We ran WC calculations in SIESTA 5.4.2 for 7 crystals that contain nickel. The table shows the resulting volume per atom and formation energy. The mean atomic mass follows directly from each formula.

```json
[
  {"crystal": "Fe3Ni2 (R-3m)", "mean atomic mass (u)": 57.0, "volume per atom (Å³)": 11.1, "formation energy (eV/atom)": 0.04},
  {"crystal": "Ni7Si4 (P-6m2)", "mean atomic mass (u)": 47.6, "volume per atom (Å³)": 11.3, "formation energy (eV/atom)": -0.53},
  {"crystal": "ZnNi (P4/mmm)", "mean atomic mass (u)": 62.0, "volume per atom (Å³)": 11.5, "formation energy (eV/atom)": -0.28},
  {"crystal": "Ni6SbSe2 (I4mm)", "mean atomic mass (u)": 70.2, "volume per atom (Å³)": 14.0, "formation energy (eV/atom)": -0.10},
  {"crystal": "Ni3Pd3Sn2 (Pm)", "mean atomic mass (u)": 91.6, "volume per atom (Å³)": 14.3, "formation energy (eV/atom)": -0.27},
  {"crystal": "In4NiCu (I422)", "mean atomic mass (u)": 96.9, "volume per atom (Å³)": 18.6, "formation energy (eV/atom)": -0.03},
  {"crystal": "Cd2CoNiSb8 (P-1)", "mean atomic mass (u)": 109.7, "volume per atom (Å³)": 23.6, "formation energy (eV/atom)": 0.05}
]
```

- Of all entries, Cd2CoNiSb8 has the largest volume per atom, 23.6 Å³. Fe3Ni2 has the smallest one, 11.1 Å³.
- Where the mean atomic mass is higher, the volume per atom is usually larger too.
- Compare Fe3Ni2 (mean atomic mass 57.0 u, volume per atom 11.1 Å³) with Ni7Si4 (mean atomic mass 47.6 u, volume per atom 11.3 Å³). Here the crystal with the higher mean atomic mass has the smaller volume per atom.